Table of band gap and elastic constant C12 for crystals that contain sulfur

The band gap and elastic constant C12 of 6 crystals that contain sulfur are given in the table. All of them were obtained from calculations with r2SCAN+rVV10 in the unnamed code.

```
crystal	band gap (eV)	C12 (GPa)
NbSnS4 (P-3m1)	0.00	39.00
GaInS2 (P6_3mc)	1.48	29.86
CrCu2S4 (P-42m)	0.38	18.15
CS2 (Pa-3)	3.37	5.73
GeSn2Se2S (P3m1)	0.29	24.84
WMoTe2S2 (P-6m2)	0.00	55.49
```

The band gap and the elastic constant C12 mostly move in opposite directions here, with a larger band gap usually meaning a lower elastic constant C12. Compare GaInS2 with CrCu2S4: the band gap is 1.48 eV for GaInS2 and 0.38 eV for CrCu2S4, so GaInS2 has the larger band gap. Even so, its elastic constant C12 of 29.86 GPa is higher than the 18.15 GPa of CrCu2S4.